Volumes per atom across crystals of space group Pnnm

For this table we took 11 crystals of space group Pnnm and ran PBE calculations in the unnamed code to get their volumes per atom. We did not compute the mean atomic mass. We just read it off the chemical formula.

| crystal | volume per atom (Å³) | mean atomic mass (u) |
|---|---|---|
| Cs2Cl | 63.6 | 100.42 |
| Pb2B | 23.7 | 141.74 |
| AuS2 | 23.7 | 87.03 |
| Ag2Sb | 21.0 | 112.50 |
| Pd2Br | 19.9 | 97.58 |
| GaP2 | 18.4 | 43.89 |
| Hf2C | 16.5 | 123.00 |
| Pd2S | 16.2 | 81.63 |
| Be2Se | 15.8 | 32.33 |
| Be2Cd | 13.6 | 43.48 |
| B2P | 10.1 | 17.53 |

When we lined up volume per atom against mean atomic mass, the crystals with a larger volume per atom mostly had a higher mean atomic mass too, though not in every case. AuS2 and Hf2C were among the cases that broke the trend. With 23.7 Å³, AuS2 had a volume per atom that was larger than the 16.5 Å³ of Hf2C, and still its mean atomic mass of 87.03 u was lower than the 123.00 u of Hf2C. Looking down the volume per atom column, Cs2Cl came out on top with 63.6 Å³, while B2P was at the other end with 10.1 Å³.